# The density and volume per atom of crystals of space group P1

Below you will find 10 crystals of space group P1. Their density and volume per atom were calculated with PBEsol, and the unnamed code was the program used. The mean atomic mass in the table is not a calculated result. It follows directly from the chemical formula.

```
crystal         density (g/cm³)  volume per atom (Å³)  mean atomic mass (u)
Hf3Al3W2Mo2N10            10.95                  10.0                    66
LaF2                       5.15                  19.0                    59
AlN                        3.25                  10.5                    20
Ge8S7                      4.36                  20.4                    54
ZrH2                       5.72                   9.0                    31
Ni11Si4                    7.76                  10.8                    51
ZrS4                       3.09                  23.6                    44
Zn2Be7CdSe5O5              4.77                  13.6                    39
Zn3In2Au3                 11.71                  18.0                   127
Sc5Al11N16                 3.36                  11.5                    23
```

One trend stands out: when the mean atomic mass is higher, the density is in most cases higher too. Not every pair follows it. Compare Ge8S7 and ZrH2: the mean atomic mass of Ge8S7 is 54 u, that of ZrH2 is 31 u, but for the density we find 4.36 g/cm³ for Ge8S7 and 5.72 g/cm³ for ZrH2, so the density of Ge8S7 is lower. Although the atoms of Ge8S7 are heavier than those of ZrH2, they take up more room (20.4 Å³ against 9.0 Å³ per atom). Density is mean atomic mass over volume per atom, and here the larger volume outweighs the larger mass, so Ge8S7 is less dense. Among these crystals, Zn3In2Au3 has the highest density (11.71 g/cm³). The lowest value, 3.09 g/cm³, is found for ZrS4.